### Crystals that contain oxygen compared by band gaps

Below are 11 crystals that contain oxygen with their band gaps. The values come from r2SCAN calculations in VASP 6.6.1. The geometries used here come from relaxations with PBE. The mean atomic mass needs no calculation beyond the formula itself.

| crystal | band gap (eV) | mean atomic mass (u) |
|---|---|---|
| HfNbGe2O8 (I-4m2) | 0.00 | 45.4 |
| LaScAl2O6 (P4/mmm) | 2.31 | 33.4 |
| MgZnGa4O8 (F-43m) | 3.24 | 35.5 |
| Hf2SiGeO8 (Cmm2) | 3.19 | 48.8 |
| Sc2MnFeO6 (Fm-3m) | 0.00 | 29.7 |
| Ti3Bi4O12 (I4/mmm) | 1.82 | 61.7 |
| Ca3Cu2Cl2O4 (I4/mmm) | 0.00 | 34.7 |
| TiWO4 (Cmmm) | 0.00 | 49.3 |
| NbAsO5 (Pnma) | 2.85 | 35.4 |
| HfZn2SnO6 (Cm) | 2.24 | 52.4 |
| HfSn3O8 (R-3) | 2.35 | 55.2 |

Hf2SiGeO8 (48.8 u) and TiWO4 (49.3 u) are close in mean atomic mass. Their band gaps, 3.19 eV and 0.00 eV, are not. The band gap does not follow the mean atomic mass in any evident way in these data.